## Computed minimum direct gaps, crystals that contain selenium

Scope: 12 crystals that contain selenium. Quantities: minimum direct gaps. Method: HSE06, run in VASP 6.6.1. Structural relaxation was done separately, with r2SCAN+D3(BJ), prior to these calculations. No calculation is needed for the mean atomic mass, which follows from the formula.

```
crystal             mean atomic mass (u)  minimum direct gap (eV)
WMoTe2Se2 (P-6m2)                  115.5                     1.08
WMoTeSe3 (C2/m)                    107.4                     1.55
SnSeS (P-3m1)                       76.6                     1.75
GaIn3Se3S (P3m1)                    85.4                     1.33
Ga4Se3S (P3m1)                      68.5                     1.84
Ga4TeSeS2 (P3m1)                    68.7                     1.27
Mo2Se3S (Pmn2_1)                    76.8                     1.74
Al2TeSe (P-6m2)                     65.1                     1.94
Al4TeSeS2 (P3m1)                    47.3                     2.04
Ga2In2TeSe3 (P3m1)                  91.7                     0.64
Sb4Se3S3 (P2_1/m)                   82.0                     1.54
In4TeSeS2 (P3m1)                    91.2                     0.96
```

Crystals with a higher mean atomic mass mostly have a smaller minimum direct gap. The tendency does not hold for WMoTeSe3 and Ga4TeSeS2. Although WMoTeSe3 has the higher mean atomic mass, 107.4 u against 68.7 u, its minimum direct gap of 1.55 eV is larger than the 1.27 eV of Ga4TeSeS2. Likewise, WMoTe2Se2 and Ga2In2TeSe3 do not follow the tendency: although the mean atomic mass of WMoTe2Se2 (115.5 u) is higher than that of Ga2In2TeSe3 (91.7 u), the minimum direct gap of WMoTe2Se2 (1.08 eV) is larger than that of Ga2In2TeSe3 (0.64 eV).